Calculated with PBE0@PBE in GPAW 26.7.0, the band gaps of 17 crystals of space group F-43m are summarized in the following table. All calculations were performed on structures relaxed beforehand with PBE. The mean atomic mass is not a calculated quantity but follows directly from the chemical formula.

\begin{tabular}{lrr}
\hline
crystal & band gap (eV) & mean atomic mass (u) \\
\hline
KAgSiF6 & 6.27 & 32.1 \\
CaZrSnPbO6 & 5.39 & 55.3 \\
CsClO4 & 7.98 & 38.7 \\
CsKSnCl6 & 4.63 & 55.9 \\
BaCaYAsO6 & 5.93 & 43.7 \\
KAgSnF6 & 4.51 & 42.2 \\
CaHfMoO6 & 3.78 & 45.6 \\
MgZnIn4O8 & 3.65 & 48.4 \\
KAgGeF6 & 5.13 & 37.1 \\
GaAlAs2 & 1.98 & 61.6 \\
SiGeO4 & 6.81 & 27.5 \\
CsLiWO4 & 6.70 & 55.4 \\
KSrHfBiO6 & 3.63 & 61.0 \\
HfSiO4 & 7.14 & 45.1 \\
LaMgTlMoO6 & 2.84 & 56.0 \\
BaCaYNbO6 & 5.55 & 45.5 \\
CsKAgSbCl6 & 3.03 & 61.4 \\
\hline
\end{tabular}

Across the table, mean atomic mass and band gap broadly move in opposite directions. For CsLiWO4 and KAgSnF6, the trend does not hold: the mean atomic mass is 55.4 u for CsLiWO4 and 42.2 u for KAgSnF6, whereas the band gap is 6.70 eV and 4.51 eV, respectively, so the band gap of CsLiWO4 is larger. For the 3 entries that contain silicon, the mean band gap is 6.74 eV, against 4.62 eV for the others. Moving down the group in the series KAgSiF6 6.27 eV, KAgGeF6 5.13 eV, KAgSnF6 4.51 eV, the band gap falls at every step. CaZrSnPbO6 and LaMgTlMoO6 have nearly the same mean atomic mass (55.3 u and 56.0 u) but clearly different band gaps (5.39 eV and 2.84 eV).

Calculations of this kind do not show whether all of these crystals can be made, and some of them exist only on paper.